This entry collects maximum zone-centre phonon frequency without LO shift, formation energy and density for 8 crystals of space group I4/m. The values come from SevenNet-0 calculations carried out in SevenNet 0.13.0. The mean atomic mass given for each crystal follows from its formula alone.

```
crystal,"max. phonon at Γ, no LO shift (cm⁻¹)",mean atomic mass (u),formation energy (eV/atom),density (g/cm³)
HfTiCd2O6,805,54.72,-2.345,7.43
Ca2TiSnO6,782,34.27,-2.694,4.65
Sr2ZrRuO6,748,46.35,-2.532,5.72
Sr2ZrNbO6,682,45.54,-3.003,5.41
Nb5CN4,674,53.26,-0.902,7.93
Na4PtO4,566,39.00,-1.193,4.50
Cd4HgO5,342,73.02,-0.871,8.69
Ni2CuPt12,165,168.13,-0.035,18.72
```

The formation energy and the maximum zone-centre phonon frequency without LO shift tend to move in opposite directions across the table. HfTiCd2O6 and Sr2ZrNbO6 run against this trend. The maximum zone-centre phonon frequency without LO shift of HfTiCd2O6 is higher (805 cm⁻¹ versus 682 cm⁻¹), while its formation energy is higher (−2.345 eV/atom versus −3.003 eV/atom). Sr2ZrNbO6 and Nb5CN4 are well matched in maximum zone-centre phonon frequency without LO shift (682 cm⁻¹, 674 cm⁻¹) yet far apart in formation energy (−3.003 eV/atom, −0.902 eV/atom). Of the crystals listed, HfTiCd2O6 has the highest maximum zone-centre phonon frequency without LO shift (805 cm⁻¹) and Ni2CuPt12 the lowest (165 cm⁻¹).